Listed below are 12 crystals that contain sulfur with their maximum zone-centre phonon frequency without LO shift and minimum optical phonon frequency, as computed with MACE-MPA-0+D3(BJ) in MACE. The mean atomic mass is not a result of the calculations. It follows from the chemical formula.

```
crystal    structure  mean atomic mass (u)  max. phonon at Γ, no LO shift (cm⁻¹)  min. optical phonon at Γ (cm⁻¹)
Cs2CdS2O6       R-3m                 48.94                                 847.0                            72.05
GaInS3        Cmc2_1                 56.14                                 370.2                            45.38
Bi2Te2S         R-3m                141.04                                 219.9                            44.93
ScBiTe2S         R3m                108.24                                 227.3                            41.76
ZnCdSeS         P3m1                 72.21                                 271.8                            40.64
Cu2HgGeS4      I-42m                 66.07                                 350.8                            35.39
ZrSn3S8         C2/m                 58.65                                 340.4                            31.09
Ga4TeSeS2       P3m1                 68.70                                 315.2                            25.50
Ga2SeS         P-3m1                 62.62                                 322.9                            25.45
LiZr2BiS6       Pmm2                 59.07                                 393.1                           −33.37
TiS5            Cmcm                 34.69                                 525.6                           −65.87
Bi2SBr2O       P-4m2                104.30                                 338.6                           −92.66
```

The minimum optical phonon frequency does not vary in any consistent way with the maximum zone-centre phonon frequency without LO shift among these crystals. The maximum zone-centre phonon frequency without LO shift of ZrSn3S8 (340.4 cm⁻¹) is close to that of Bi2SBr2O (338.6 cm⁻¹). Their minimum optical phonon frequency, however, differs clearly, at 31.09 cm⁻¹ and −92.66 cm⁻¹. The highest and lowest values of the minimum optical phonon frequency are those of Cs2CdS2O6 (72.05 cm⁻¹) and Bi2SBr2O (−92.66 cm⁻¹).

By convention, the table reports imaginary phonon frequencies with a negative sign. Any such frequency means that the structure is unstable in the form considered.